For 14 crystals that contain iron, the net spin moment per atom and volume per atom were calculated with PBE in VASP 6.6.1 and collected in the table below. No calculation was needed for the mean atomic mass, which followed from the formula.

| crystal | net moment per atom (μB) | mean atomic mass (u) | volume per atom (Å³) |
|---|---|---|---|
| Fe2Co3Ni5 (P4/mmm) | 1.422 | 58 | 11.30 |
| Fe3HgC (Pm-3m) | 1.283 | 76 | 12.12 |
| Fe2Ni5Pt (Pmmm) | 1.188 | 75 | 11.80 |
| ZrFe4Sb2 (P4_2/mnm) | 1.153 | 80 | 16.01 |
| Fe2Pd3Pt2 (I4/mmm) | 1.011 | 117 | 14.57 |
| SrFe9Si5 (P6_3/mmc) | 0.929 | 49 | 13.89 |
| Ca2LiFe2 (C2/c) | 0.905 | 40 | 22.61 |
| Fe3CuSbP (Pmc2_1) | 0.633 | 64 | 13.46 |
| Y2Fe3SiGe (Pmma) | 0.607 | 64 | 17.50 |
| Fe4SbP10 (R3m) | 0.514 | 44 | 16.77 |
| Al3FeO6 (R3) | 0.500 | 23 | 9.18 |
| Fe3Mo3C (Fd-3m) | 0.077 | 67 | 11.98 |
| BaFeRhGe9 (C2/c) | 0.046 | 79 | 19.78 |
| Fe3Pd (C2/m) | 0.000 | 68 | 12.48 |

The net spin moment per atom ranged from 0.000 μB for Fe3Pd to 1.422 μB for Fe2Co3Ni5. Knowing the volume per atom of a crystal here gave no clear indication of its net spin moment per atom. With almost equal volumes per atom, 11.80 Å³ for Fe2Ni5Pt and 11.98 Å³ for Fe3Mo3C, the two crystals still differed clearly in net spin moment per atom: 1.188 μB against 0.077 μB.